**The net spin moment per atom and density of states near the Fermi level of crystals of two elements**

The table lists the net spin moment per atom and density of states near the Fermi level of 12 crystals of two elements, calculated with rev-vdW-DF2 in VASP 6.6.1. Before these calculations, the structures were relaxed with PBEsol. The mean atomic mass comes from the formula, not from the calculations.

```
crystal  structure  mean atomic mass (u)  net moment per atom (μB)  DOS within 0.2 eV of the Fermi level (states/eV per atom)
Co7Ir         Fmmm                  75.6                       1.4                                                      1.486
MnAs          Pnma                  64.9                       0.8                                                      0.557
YCo5        P6/mmm                  63.9                       1.1                                                      1.625
FeP           Pnma                  43.4                       0.2                                                      0.460
VCo3        I4/mmm                  56.9                       0.5                                                      1.157
NiAg        P4/mmm                  83.3                       0.1                                                      1.200
HfCo     CsCl type                 118.7                       0.3                                                      1.037
CoCu          C2/m                  61.2                       0.8                                                      0.855
YNi5        P6/mmm                  63.7                       0.2                                                      1.024
NiPt        P4/mmm                 126.9                       0.5                                                      1.565
MnB           Pnma                  32.9                       0.9                                                      0.623
YFe5        P6/mmm                  61.4                       1.5                                                      0.919
```

No clear relation between mean atomic mass and net spin moment per atom emerges from the table. Of the crystals listed, YFe5 has the largest net spin moment per atom, at 1.5 μB, and NiAg the smallest net spin moment per atom, at 0.1 μB.